# Results for crystals of space group P-4m2: longitudinal speed of sound, mean nearest-neighbour distance and transverse speed of sound

Calculations with HSE06, run in the unnamed code, provide the longitudinal speed of sound, mean nearest-neighbour distance and transverse speed of sound of the 9 crystals of space group P-4m2 below.

```
crystal     longitudinal speed of sound (km/s)  mean nearest-neighbour distance (Å)  transverse speed of sound (km/s)
ZrTiNi2Ge2                                6.27                               2.4691                             3.599
Zn2SeO                                    4.94                               2.1842                             2.459
Al3CuP2S2                                 7.02                               2.3233                             3.834
Al3CuP2Te2                                5.38                               2.4645                             2.948
ScAlN2                                    8.85                               1.9677                             4.438
Al3CuP2Se2                                6.01                               2.3890                             3.275
ZnGeP2                                    6.13                               2.3535                             3.606
MgCdS2                                    4.97                               2.4784                             2.389
ZnSiP2                                    7.07                               2.2967                             4.111
```

Of all entries, ScAlN2 has the highest longitudinal speed of sound (8.85 km/s) and Zn2SeO the lowest longitudinal speed of sound (4.94 km/s). A higher transverse speed of sound generally goes along with a higher longitudinal speed of sound in this table, although the trend is not strict. Against the trend, the longitudinal speed of sound of Zn2SeO is lower than that of MgCdS2, 4.94 km/s against 4.97 km/s, although its transverse speed of sound is higher, 2.459 km/s against 2.389 km/s.